## Table of defect formation energy and maximum atomic spin moment: point defects in crystals that contain iron

I used the unnamed code with PBEsol to calculate the defect formation energy and maximum atomic spin moment of the 19 point defects in crystals that contain iron in this table.

| crystal | crystal structure | defect | defect formation energy (eV) | max. spin moment of an atom (μB) |
|---|---|---|---|---|
| CaFeP2O7 | P-1 | Ca-on-Fe antisite, cell of 44 atoms | −5.10 | 3.35 |
| Fe3Sn | Fm-3m | Fe-on-Sn antisite, cell of 32 atoms | −0.24 | 2.62 |
| Fe2Co3Cu3 | P4mm | Fe-on-Cu antisite (next to 2 Co, 6 Cu and 4 Fe), cell of 32 atoms | −0.10 | 2.62 |
| FeCo | P2_1/m | Fe-on-Co antisite, cell of 32 atoms | −0.09 | 2.56 |
| Fe9CoPt2 | P2/m | Pt-on-Fe antisite (site 3 of 6), cell of 24 atoms | −0.02 | 2.78 |
| FeCo3 | P4/mmm | Co-on-Fe antisite, cell of 32 atoms | 0.04 | 2.48 |
| FePd3 | Cu3Au type | Fe-on-Pd antisite, cell of 32 atoms | 0.55 | 3.26 |
| CaFeSO | P6_3mc | Fe vacancy, cell of 31 atoms | 0.61 | 2.99 |
| Fe3Ag | Cu3Au type | Fe-on-Ag antisite, cell of 32 atoms | 0.84 | 2.59 |
| ZrFe2 | cubic Laves | Zr-on-Fe antisite, cell of 24 atoms | 0.90 | 1.59 |
| FeNiB | Ima2 | B-on-Ni antisite, cell of 24 atoms | 1.20 | 1.92 |
| Al3Fe2 | I4/mmm | Fe vacancy, cell of 24 atoms | 1.23 | 0.00 |
| Zr6Al2Fe | P-62m | Fe-on-Zr antisite (13-fold site), cell of 27 atoms | 1.47 | 2.57 |
| Ba3FeBi2O9 | P-3m1 | O vacancy (next to 2 Bi), cell of 29 atoms | 1.55 | 2.53 |
| AlFe3 | Cu3Au type | Fe vacancy, cell of 31 atoms | 1.92 | 2.35 |
| GaFe3Co4 | P4/mmm | Fe vacancy (site 3 of 3), cell of 31 atoms | 2.13 | 2.75 |
| TiFeO3 | R-3 | Fe interstitial, cell of 41 atoms | 2.51 | 3.22 |
| Al5Fe3 | P4/mmm | Al vacancy (site 3 of 3), cell of 31 atoms | 2.57 | 1.20 |
| Li2FeCl4 | Cmmm | Fe-on-Li antisite, cell of 28 atoms | 3.51 | 3.32 |

There is no clear tendency linking maximum atomic spin moment and defect formation energy among these entries. Of all entries, the Fe-on-Li antisite in Li2FeCl4 comes out with the highest defect formation energy (3.51 eV). The lowest defect formation energy is that of the Ca-on-Fe antisite in CaFeP2O7, at −5.10 eV.

Neutral defects only. The pure elements are the reservoir for the atoms exchanged.